# Crystals of space group P-4m2: calculated band gap, mean nearest-neighbour distance, Debye temperature and bulk modulus

Here I collect 10 crystals of space group P-4m2 and give their band gap, mean nearest-neighbour distance, Debye temperature and bulk modulus, each calculated with HSE06 using the unnamed plane-wave code.

| crystal | band gap (eV) | mean nearest-neighbour distance (Å) | elastic Debye temperature (K) | bulk modulus (GPa) |
|---|---|---|---|---|
| ScAlN2 | 3.4 | 1.968 | 642 | 175.3 |
| MgCdSe2 | 2.4 | 2.600 | 216 | 49.5 |
| MgCdTe2 | 2.3 | 2.810 | 177 | 38.2 |
| Al3CuP2Se2 | 1.9 | 2.389 | 393 | 77.9 |
| Zn2SeO | 1.5 | 2.184 | 322 | 92.0 |
| Al3CuP2Te2 | 1.3 | 2.465 | 340 | 70.0 |
| ZnGeP2 | 0.9 | 2.354 | 438 | 83.6 |
| Cd2SeO | 0.8 | 2.384 | 202 | 69.5 |
| ZrTiNi2Ge2 | 0.8 | 2.469 | 475 | 156.7 |
| Ti2NiPtGe2 | 0.6 | 2.469 | 406 | 167.6 |

The bulk modulus ranges from 38.2 GPa for MgCdTe2 to 175.3 GPa for ScAlN2. As a tendency, the Debye temperature and the bulk modulus rise together in this table. Compare Al3CuP2Se2 with Zn2SeO. Although Al3CuP2Se2 has the higher Debye temperature, 393 K against 322 K, its bulk modulus of 77.9 GPa is lower than that of Zn2SeO, 92.0 GPa. Averaged over the 3 crystals that contain cadmium, the bulk modulus is 52.4 GPa, compared with 117.6 GPa for the remaining crystals.